The minimum direct gaps of 13 crystals that contain selenium were computed at the r2SCAN+D4 level with the unnamed plane-wave code. The table below collects the results. These calculations started from structures that had already been relaxed with PBE+D3(BJ). The mean atomic mass was not a result of the calculations. It followed directly from the formula.

| crystal | mean atomic mass (u) | minimum direct gap (eV) |
|---|---|---|
| Bi5SbTe8Se (Cm) | 151.1 | 0.35 |
| Bi3SbTe3Se3 (R3m) | 136.8 | 0.34 |
| InBi3Te3Se3 (R3m) | 136.1 | 0.63 |
| Bi3AsTe3Se3 (R3m) | 132.2 | 0.39 |
| BiSb3Te5Se (R3m) | 129.1 | 0.22 |
| In2TeSe (Cm) | 109.1 | 0.90 |
| GaSb3Te2Se4 (Cm) | 100.6 | 0.51 |
| GaTlSeS (P-6m2) | 96.3 | 0.46 |
| Sb2Se3 (C2/m) | 96.1 | 0.40 |
| In6Se5S (Cm) | 93.0 | 0.79 |
| GaIn3Se4 (P3m1) | 91.3 | 0.74 |
| GaInSe2 (Pm) | 85.6 | 0.91 |
| CdSe5 (Pmn2_1) | 84.5 | 0.66 |

GaInSe2 had the largest minimum direct gap in the table (0.91 eV), and BiSb3Te5Se had the smallest minimum direct gap (0.22 eV). Crystals with a larger minimum direct gap mostly had a lower mean atomic mass.

InBi3Te3Se3 and Sb2Se3 did not follow this tendency. InBi3Te3Se3 had the larger minimum direct gap of the two (0.63 eV against 0.40 eV), but its mean atomic mass of 136.1 u was higher than the 96.1 u of Sb2Se3. The 5 crystals that contain indium had a mean minimum direct gap of 0.79 eV, the others one of 0.42 eV.